## Films with (110) faces compared by ionisation energy, electron affinity and minimum direct gap

We calculated the ionisation energy, electron affinity and minimum direct gap for 7 films with (110) faces, using RPBE in SIESTA, and collected the results in the table that follows. The crystal structures were relaxed beforehand with PBE, and these calculations start from those structures.

| crystal | crystal structure | film | ionisation energy (eV) | electron affinity (eV) | minimum direct gap (eV) |
|---|---|---|---|---|---|
| LiCuO(110) | I4/mmm | 6.0 Å | 3.902 | 2.067 | 1.840 |
| Si2N2O(110) | Cmc2_1 | 9.4 Å | 6.564 | 2.957 | 3.790 |
| ZrSiO4(110) | I4_1/amd | 7.1 Å | 7.543 | 3.518 | 4.165 |
| AlCuSe2(110) | I-42d | 8.0 Å | 5.129 | 3.648 | 1.696 |
| GaInN2(110) | I-42d | 3.4 Å | 5.258 | 3.651 | 1.995 |
| GaCuSe2(110) | I-42d | 8.0 Å | 5.062 | 3.859 | 1.202 |
| GeSn(110) | zinc blende | 11.0 Å, H-capped | 4.385 | 3.927 | 0.457 |

ZrSiO4(110) comes out with the largest minimum direct gap in the table, 4.165 eV, while GeSn(110) has the smallest, 0.457 eV. There is a tendency here: where the ionisation energy is higher, the minimum direct gap is usually larger too. An exception is GaCuSe2(110): its ionisation energy is higher than that of LiCuO(110) (5.062 eV against 3.902 eV), yet its minimum direct gap is smaller (1.202 eV against 1.840 eV). The mean minimum direct gap is 3.265 eV for the 3 crystals that contain oxygen and 1.337 eV for all the rest.